# Calculated cohesive energy and band gap across crystals of two elements

For 10 crystals of two elements, we calculated cohesive energy and band gap with r2SCAN+rVV10 as implemented in the unnamed plane-wave code, and the results are collected below. The formula alone gives the mean atomic mass, so that column does not depend on the calculations.

\begin{tabular}{lrrrr}
\hline
crystal & structure & cohesive energy (eV/atom) & band gap (eV) & mean atomic mass (u) \\
\hline
WSe2 & P-6m2 & 5.21 & 1.21 & 113.9 \\
CdS & Fm-3m & 2.95 & 0.73 & 72.2 \\
SrF2 & fluorite & 5.52 & 7.53 & 41.9 \\
Na2Te & antifluorite & 2.69 & 2.64 & 57.9 \\
BaF2 & P6\_3/mmc & 5.49 & 6.55 & 58.4 \\
BN & R3m & 6.96 & 4.63 & 12.4 \\
TaN & Fm-3m & 7.62 & 0.00 & 97.5 \\
CoSb & NiAs type & 3.94 & 0.00 & 90.3 \\
GeTe & Fm-3m & 3.30 & 0.12 & 100.1 \\
PbTe & Pnma & 3.25 & 0.34 & 167.4 \\
\hline
\end{tabular}

The cohesive energy runs from 2.69 eV/atom for Na2Te up to 7.62 eV/atom for TaN. Sorting the table by mean atomic mass does not bring the cohesive energy into any clear order. Although Na2Te and BaF2 share nearly the same mean atomic mass, 57.9 u and 58.4 u, their cohesive energies of 2.69 eV/atom and 5.49 eV/atom are clearly different.